The values in this table are calculated degree of spin polarisation near the Fermi level, net spin moment per atom and density of states near the Fermi level for 11 crystals of space group Pmmm, obtained with r2SCAN as implemented in VASP. All calculations use crystal structures relaxed previously with PBE. Unlike the other columns, the mean atomic mass follows directly from each formula.

| crystal | degree of spin polarisation (%) | net moment per atom (μB) | mean atomic mass (u) | DOS within 0.2 eV of the Fermi level (states/eV per atom) |
|---|---|---|---|---|
| Mn2Fe2Ni3Pd | 45.2 | 2.028 | 63.01 | 0.53 |
| MnCoNiPt | 33.3 | 1.696 | 91.91 | 0.55 |
| Co2NiIr | 51.9 | 1.379 | 92.19 | 1.01 |
| Ga2Fe3Ag3 | 53.4 | 1.025 | 78.82 | 0.67 |
| MgMn2Al4Ni | 2.2 | 0.720 | 37.60 | 0.41 |
| Mn2Al4NiHg | 14.5 | 0.710 | 59.64 | 0.39 |
| Mn2ZnAl4Ni | 9.4 | 0.701 | 42.73 | 0.38 |
| Ni5Pt | 73.1 | 0.697 | 81.42 | 1.24 |
| BaSrCoNiO5 | 85.7 | 0.501 | 46.95 | 0.64 |
| Ni3Cu | 70.0 | 0.458 | 59.91 | 1.07 |
| TiAlCoPt | 65.2 | 0.326 | 82.22 | 0.43 |

At 85.7 %, the degree of spin polarisation near the Fermi level of BaSrCoNiO5 is the highest in the table. The lowest is that of MgMn2Al4Ni, at 2.2 %. Crystals with a higher density of states near the Fermi level mostly have a higher degree of spin polarisation near the Fermi level as well. MnCoNiPt and TiAlCoPt go against this tendency. The density of states near the Fermi level of MnCoNiPt is higher (0.55 states/eV per atom against 0.43 states/eV per atom), yet its degree of spin polarisation near the Fermi level is lower: 33.3 % against 65.2 %. Splitting the table gives a mean degree of spin polarisation near the Fermi level of 20.9 % for the 5 crystals that contain manganese and 66.5 % for all others.